Computed effective electron mass, effective hole mass and volume per atom of crystals of four elements

Let's look at 10 crystals of four elements. We use GPAW 26.7.0 with PBE to calculate their effective electron mass, effective hole mass and volume per atom, and the table sums them up.

```
crystal,structure,electron mass (mₑ),hole mass (mₑ),volume per atom (Å³)
Si2GeCO8,C2,0.638,2.75,12.4
MgZnSn2O6,R3,0.234,2.17,11.7
ScAlInN3,Cc,0.345,1.04,13.5
GaCdS2Cl,P2/m,0.215,0.84,24.0
Na3Li4AgSe4,P-43m,0.221,0.59,22.1
TaSn2BiO6,Fm-3m,0.313,0.33,15.7
Rb2CdSnI6,P4/m,0.488,0.32,44.6
MgPb2SeS2,P3m1,0.273,0.22,24.9
Cs2TlBiBr6,Fm-3m,0.248,0.18,44.2
Mg2Ge2As3P,C2,0.082,0.16,24.8
```

If we compare any two crystals, the one with the larger volume per atom most often has the smaller effective hole mass. Rb2CdSnI6 breaks this: its volume per atom is 44.6 Å³ against 24.8 Å³ for Mg2Ge2As3P, so it has the larger volume per atom, yet its effective hole mass of 0.32 mₑ is larger than the 0.16 mₑ of Mg2Ge2As3P. Of all these crystals, MgZnSn2O6 shows the smallest volume per atom at 11.7 Å³, while Rb2CdSnI6 reaches 44.6 Å³, the largest volume per atom here.